# Defect formation energy and maximum shift of a host atom computed for point defects in crystals that contain molybdenum

Below are defect formation energy and maximum shift of a host atom of 6 point defects in crystals that contain molybdenum. All values were calculated in UPET 0.3.1 with PET-OMAD-S.

| crystal | crystal structure | defect | defect formation energy (eV) | max. shift of a host atom (Å) |
|---|---|---|---|---|
| TiMo2Si6 | C222 | B interstitial, cell of 37 atoms | 1.523 | 0.356 |
| Ta2Mo2AsP3 | Cm | Mo vacancy (site 1 of 2), cell of 23 atoms | 2.063 | 0.153 |
| NbReMoS6 | – | S vacancy (next to 2 Mo and 1 Nb), sheet, cell of 26 atoms | 2.815 | 0.072 |
| TiMo8 | I4/mmm | Mo vacancy (next to 6 Mo and 2 Ti), cell of 26 atoms | 3.190 | 0.061 |
| Be2Mo | P6_3/mmc | Mo-on-Be antisite (site 1 of 2), cell of 36 atoms | 3.474 | 0.123 |
| ZrMo2 | I4_1/amd | Zr vacancy, −0.8% biaxial strain in the (001) plane, cell of 23 atoms | 4.828 | 0.035 |

Of all entries, the B interstitial in TiMo2Si6 has the largest maximum shift of a host atom and the Zr vacancy in ZrMo2 the smallest maximum shift of a host atom, at 0.356 Å and 0.035 Å. On the whole, the maximum shift of a host atom is smaller where the defect formation energy is higher. Compared with the S vacancy in NbReMoS6, the Mo-on-Be antisite in Be2Mo has the higher defect formation energy (3.474 eV against 2.815 eV), yet its maximum shift of a host atom of 0.123 Å is larger than the 0.072 Å of the S vacancy in NbReMoS6. The energies given are for neutral defects, taking the pure elements as the source and sink of atoms.